# Crystals that contain sulfur, with computed density and volume per atom

Calculations with rev-vdW-DF2 in CP2K 2026.2 were carried out for 14 crystals that contain sulfur, and the resulting density and volume per atom are tabulated below. It should be kept in mind that the mean atomic mass depends only on the formula and is not a computed result.

```
crystal      structure  density (g/cm³)  mean atomic mass (u)  volume per atom (Å³)
Mo2SeS3           P3m1             5.44                    61                18.667
PtMoS4            C2/m             6.25                    70                18.576
ZrNbSnS6          P3m1             4.26                    55                21.450
ScNbSe2S2           Pm             4.52                    60                22.034
Mo4Se5S3          P3m1             6.08                    73                19.901
TiMo3S8          P-6m2             4.47                    49                18.318
MoGeS4            Imma             4.09                    49                20.068
Zr4HfSn3S16       C2/m             4.29                    59                22.757
Ta2PbS6           C2/m             6.83                    85                20.568
SiSeS             Pccm             2.92                    46                26.378
Lu4Se3S          Pm-3m             9.44                   121                21.300
AlGaCu2S4          I-4             3.87                    44                18.864
MoSnS4           P-6m2             4.68                    57                20.297
TaPtSe2S2         C2/m             7.60                   100                21.790
```

If the crystals are compared pairwise, the one with the higher mean atomic mass mostly also has the higher density. An exception to this is found in ZrNbSnS6 and TiMo3S8. The mean atomic mass of ZrNbSnS6 is higher (55 u against 49 u), yet its density is lower, at 4.26 g/cm³ compared with 4.47 g/cm³. The lower density of ZrNbSnS6 compared with TiMo3S8 is accounted for entirely by the room its atoms take up, with a volume per atom of 21.450 Å³ against 18.318 Å³. The heavier atoms of ZrNbSnS6 are outweighed by this difference in volume. The density ranges from 2.92 g/cm³ for SiSeS to 9.44 g/cm³ for Lu4Se3S.